Crystals of space group Pbam and their calculated minimum direct gap, density and formation energy

Listed here are 14 crystals of space group Pbam together with their minimum direct gap, density and formation energy, which were computed with r2SCAN using the unnamed code.

```
crystal    minimum direct gap (eV)  density (g/cm³)  formation energy (eV/atom)
HfCd2O4                      2.025              8.6                      -2.303
Cd2SnO4                      1.150              7.6                      -1.549
Cd2SiO4                      1.692              7.0                      -1.871
Nb2Pd3Te8                    0.421              6.9                      -0.486
Ca2PtO4                      1.771              6.4                      -2.213
Nb2Pd3Se8                    0.783              6.2                      -0.729
Ta2O5                        3.555              6.1                      -2.975
Zn2SiO4                      3.075              5.8                      -2.087
Mg2SnO4                      3.744              4.9                      -2.468
Ca2SnO4                      3.528              4.8                      -2.733
Nb2Pd3S8                     0.985              4.7                      -0.850
Nb2Se5                       0.326              4.6                      -0.560
Nb2O5                        3.061              3.7                      -2.797
Nb2S5                        0.642              3.0                      -0.807
```

The minimum direct gap ranges from 0.326 eV for Nb2Se5 up to 3.744 eV for Mg2SnO4. The minimum direct gap and the formation energy tend to move in opposite directions: where the minimum direct gap is larger, the formation energy is mostly lower.

Zn2SiO4 and HfCd2O4 go against this: Zn2SiO4 has the larger minimum direct gap of the two (3.075 eV against 2.025 eV), yet its formation energy is higher (-2.087 eV/atom against -2.303 eV/atom). Going down the group in the series Nb2Pd3S8 0.985 eV, Nb2Pd3Se8 0.783 eV, Nb2Pd3Te8 0.421 eV, the minimum direct gap falls at each step. Taken separately, the 9 crystals that contain oxygen average 2.622 eV in minimum direct gap, and the rest average 0.631 eV.